Poisson's ratio, density and transverse speed of sound in a set of crystals that contain hafnium

The following table holds calculated values. It gives the Poisson's ratio, density and transverse speed of sound for 7 crystals that contain hafnium. The calculations used SevenNet-l3i5 in SevenNet.

| crystal | structure | Poisson's ratio | density (g/cm³) | transverse speed of sound (km/s) |
|---|---|---|---|---|
| Hf2Co4SiGe3 | Amm2 | 0.3890 | 9.734 | 2.02 |
| HfNbAlC | P-6m2 | 0.2966 | 8.139 | 2.87 |
| HfMoCN | P3m1 | 0.3261 | 11.046 | 3.22 |
| NaHf2BiO6 | Fm-3m | 0.3075 | 8.192 | 3.02 |
| Ba3HfTi2O9 | P-3m1 | 0.2484 | 6.717 | 3.78 |
| BaSr2HfTi2O9 | P-3m1 | 0.2557 | 6.149 | 3.92 |
| Ba2SrHf3O9 | P4/mmm | 0.2475 | 7.883 | 3.51 |

- In most cases, the crystal with the higher density also has the higher Poisson's ratio.
- Ba2SrHf3O9 and BaSr2HfTi2O9 go against this tendency. The density of Ba2SrHf3O9 is higher, at 7.883 g/cm³ against 6.149 g/cm³. Yet its Poisson's ratio is lower, at 0.2475 against 0.2557.
- The highest density belongs to HfMoCN. The lowest density belongs to BaSr2HfTi2O9.
- The mean density is 7.235 g/cm³ for the 4 crystals that contain oxygen. It is 9.640 g/cm³ for all other crystals.

Whether each of these crystals can be made is not shown by these calculations. Some have so far existed only on paper.